# Computed ionisation energy and minimum direct gap: films that contain gallium

For 13 films that contain gallium, ionisation energy and minimum direct gap were calculated with PW91, using GPAW 26.7.0. Structures had been relaxed with PBE before these calculations.

```
crystal             crystal structure                    film  ionisation energy (eV)  minimum direct gap (eV)
Al2GaB3P3N3(10-10)               P31m                   9.6 Å                     5.1                      1.6
GaInSbAs(11-20)                  P3m1                   4.4 Å                     5.1                      1.5
Ga2AsP(110)                    Pmc2_1                   6.9 Å                     5.2                      1.4
Ga2Ge2O7(001)                    C2/c                  13.9 Å                     7.4                      2.7
GaInS3(11-20)                     R3c                  12.9 Å                     6.2                      1.3
Al2Ga3Sb5(11-20)                    –  9 Å, Sb at the surface                     4.6                      1.1
Ga2O3(0001)                      R-3c                   6.8 Å                     7.2                      3.0
AgGaS2(110)                     I-42d                   8.2 Å                     6.0                      1.7
GaN(110)                  zinc blende                   4.8 Å                     5.6                      1.8
GaIn2As2P(100)                   Imm2                   4.2 Å                     5.3                      1.7
Ga5AsP4(100)                     Imm2                   7.9 Å                     5.3                      1.3
GaInAsP(100)                   Pmn2_1                   8.3 Å                     5.2                      1.2
Ga2SbP(11-20)                    P3m1                   6.2 Å                     5.1                      0.9
```

The minimum direct gap and the ionisation energy tend to rise together: a larger minimum direct gap mostly comes with a higher ionisation energy. The trend fails for Al2GaB3P3N3(10-10) against GaInS3(11-20). Minimum direct gap: 1.6 eV and 1.3 eV. Ionisation energy: 5.1 eV and 6.2 eV. So Al2GaB3P3N3(10-10) has the larger minimum direct gap, yet its ionisation energy is lower. GaInSbAs(11-20) is also an exception. Its minimum direct gap is larger than that of Ga5AsP4(100) (1.5 eV against 1.3 eV), yet its ionisation energy is lower (5.1 eV against 5.3 eV).